### Elastic constant C44, shear modulus, formation energy and Debye temperature for crystals of two elements

Calculations with PBEsol in CP2K 2026.2 provided the elastic constant C44, shear modulus, formation energy and Debye temperature for the 8 crystals of two elements in the following table.

| crystal | structure | C44 (GPa) | shear modulus (GPa) | formation energy (eV/atom) | elastic Debye temperature (K) |
|---|---|---|---|---|---|
| WO3 | ReO3 type | 71.73 | 135.2 | -2.2431 | 606 |
| RuSi | CsCl type | 86.50 | 120.3 | -0.6904 | 537 |
| NbPt3 | Cu3Au type | 106.26 | 96.8 | -0.5598 | 310 |
| Al2Ni | antifluorite | 53.33 | 55.8 | -0.4241 | 494 |
| PtS | P4_2/mmc | 28.09 | 33.6 | -0.4166 | 231 |
| Ge3N4 | I-43d | 146.45 | 97.2 | -0.0894 | 609 |
| Si5Ge | P3m1 | 53.75 | 59.4 | 0.0174 | 548 |
| InN | zinc blende | 78.02 | 51.1 | 0.0222 | 365 |

In general, a higher formation energy goes with a lower shear modulus in this table, though not in every case. This does not hold for Ge3N4 and Al2Ni. The formation energy of Ge3N4 is higher (-0.0894 eV/atom against -0.4241 eV/atom), while its shear modulus is higher (97.2 GPa against 55.8 GPa). A further exception is found for Si5Ge and PtS: Si5Ge has the higher formation energy (0.0174 eV/atom against -0.4166 eV/atom), yet its shear modulus is higher, at 59.4 GPa compared with 33.6 GPa for PtS.